Shear modulus and elastic constant C12 of crystals of space group P4/mmm

For 11 crystals of space group P4/mmm we now have shear modulus and elastic constant C12, calculated at the PET-OMAD-S level in UPET 0.3.1. They are all in the table.

```
crystal	shear modulus (GPa)	C12 (GPa)
W2SiC	58.69	309.0
TiMoCN	136.52	250.4
ZnAgPt6	66.09	198.3
Al5AuW2	75.99	173.9
Zr3Pd5	40.31	154.2
Al7In	23.73	52.6
SnPb3Te3Se	20.05	48.5
LiCu4As2P	14.05	33.8
WSO6	130.34	23.5
Cs2InAuBr6	12.47	16.8
Rb2AgBiBr6	5.64	12.3
```

The elastic constant C12 of W2SiC is highest in the table at 309.0 GPa, while that of Rb2AgBiBr6 is lowest at 12.3 GPa. There is a general tendency for a higher shear modulus to come with a higher elastic constant C12. Compare WSO6 with Zr3Pd5: shear modulus is 130.34 GPa and 40.31 GPa, elastic constant C12 is 23.5 GPa and 154.2 GPa. So WSO6 has the higher shear modulus but the lower elastic constant C12.